Results: work function and density of states near the Fermi level of films with (111) faces

The table below lists the work function and density of states near the Fermi level of 11 films with (111) faces, all calculated with LDA in SIESTA. For the structures, we used geometries relaxed with PBE.

| crystal | crystal structure | film | work function (eV) | DOS within 0.2 eV of the Fermi level (states/eV per atom) |
|---|---|---|---|---|
| Sr2CoH6(111) | Fm-3m | 12.9 Å | 1.1 | 0.18 |
| Cu3Pt(111) | Cu3Au type | 8.6 Å | 5.4 | 0.35 |
| Ir2P(111) | antifluorite | 12.9 Å | 4.7 | 0.44 |
| VAg3(111) | Cu3Au type | 9.5 Å | 4.6 | 1.00 |
| MnPt3(111) | Cu3Au type | 9.1 Å | 5.5 | 1.05 |
| Ta(111) | – | 10 Å, Ta at the surface | 3.6 | 1.15 |
| Fe(111) | bcc | 6.5 Å | 3.9 | 1.20 |
| Ta9Nb2(111) | – | 10 Å, Nb at the surface | 3.5 | 1.22 |
| Ti2Ta9(111) | – | 10 Å, Ti at the surface | 3.0 | 1.40 |
| NiPt3(111) | Cu3Au type | 9.0 Å | 5.8 | 1.82 |
| Ni(111) | fcc | 12.2 Å | 5.1 | 1.89 |

The work function is largest for NiPt3(111) and smallest for Sr2CoH6(111), at 5.8 eV and 1.1 eV respectively. The table shows no clear relationship between the density of states near the Fermi level and the work function. The 3 crystals that contain platinum have a mean work function of 5.6 eV, compared with 3.7 eV for the rest.